The table below lists mean nearest-neighbour distance and transverse speed of sound for 7 crystals of space group P4/mmm, all calculated with rigid-ion Morse in LAMMPS 22 Jul 2025.

| crystal | mean nearest-neighbour distance (Å) | transverse speed of sound (km/s) |
|---|---|---|
| Ca2TiSiO6 | 1.99 | 5.3 |
| Ba2ZrSnO6 | 2.24 | 3.8 |
| SrAl2SnO6 | 2.01 | 3.6 |
| BaSrGe2O6 | 2.08 | 3.9 |
| Sr3ZrTi2O9 | 2.14 | 4.5 |
| Sr3Zr2SnO9 | 2.23 | 4.2 |
| CaZr2ZnO6 | 2.23 | 4.6 |

The mean nearest-neighbour distance runs from 1.99 Å for Ca2TiSiO6 up to 2.24 Å for Ba2ZrSnO6. There is no obvious pattern linking the transverse speed of sound to the mean nearest-neighbour distance in these results.